The table below lists the minimum direct gaps of 12 crystals of space group Pmm2 that contain oxygen, which I calculated with RPBE in SIESTA 5.4.2. Before these calculations, all structures had been relaxed with PBEsol. Mean atomic masses are taken from the formulas, not from the calculations.

```
crystal    mean atomic mass (u)  minimum direct gap (eV)
BaSn2PbO6                  67.8                    1.615
ZrHf2TiO8                  52.0                    2.351
ZrHf2SnO8                  57.9                    2.641
BaZr2PbO6                  62.3                    3.586
ZrHf2GeO8                  54.1                    1.201
BaHf2PbO6                  79.8                    3.813
ZrHfTi2O8                  41.1                    2.280
VGaPb2O6                   63.1                    1.034
Ca2HfSnO6                  47.3                    3.355
ZrHf2SiO8                  50.4                    1.759
Zr3HfO8                    48.3                    4.236
HfSnPb2O6                  80.8                    2.836
```

No crystal in the table exceeds Zr3HfO8 in minimum direct gap (4.236 eV), and none falls below VGaPb2O6 (1.034 eV). Mean atomic mass and minimum direct gap do not appear to be related in any obvious way here.

A close match in mean atomic mass does not mean a close match in minimum direct gap. BaZr2PbO6 (62.3 u) and VGaPb2O6 (63.1 u) show this, with minimum direct gaps of 3.586 eV and 1.034 eV. The minimum direct gap does not move consistently in ZrHf2SiO8 1.759 eV, ZrHf2GeO8 1.201 eV, ZrHf2SnO8 2.641 eV, even though one element is simply exchanged for the element below it in the same group.